Crystals that contain zinc: band gap and effective electron mass

This memo reports band gap and effective electron mass for 6 crystals that contain zinc. All values come from optB88-vdW calculations in SIESTA. The structures are relaxed with PBE first and then used as they are.

| crystal | structure | band gap (eV) | electron mass (mₑ) |
|---|---|---|---|
| ZnCd4Te5 | Imm2 | 0.574 | 0.05 |
| Ca3Zn6BiAs3P2 | P31m | 0.352 | 0.13 |
| ZnSiN2 | R3m | 0.768 | 0.22 |
| Zn2SiSnO6 | R3 | 2.178 | 0.24 |
| Zn2Al3InO8 | Cm | 2.270 | 0.29 |
| MgZnW2O8 | P2 | 2.968 | 1.68 |

The effective electron mass and the band gap mostly increase together across the table. Ca3Zn6BiAs3P2 and ZnCd4Te5 go the other way. Ca3Zn6BiAs3P2 has the larger effective electron mass, 0.13 mₑ against 0.05 mₑ, and still its band gap is smaller, 0.352 eV against 0.574 eV. The 3 crystals that contain oxygen have a mean band gap of 2.472 eV, the others 0.565 eV. The band gap ranges from 0.352 eV for Ca3Zn6BiAs3P2 up to 2.968 eV for MgZnW2O8.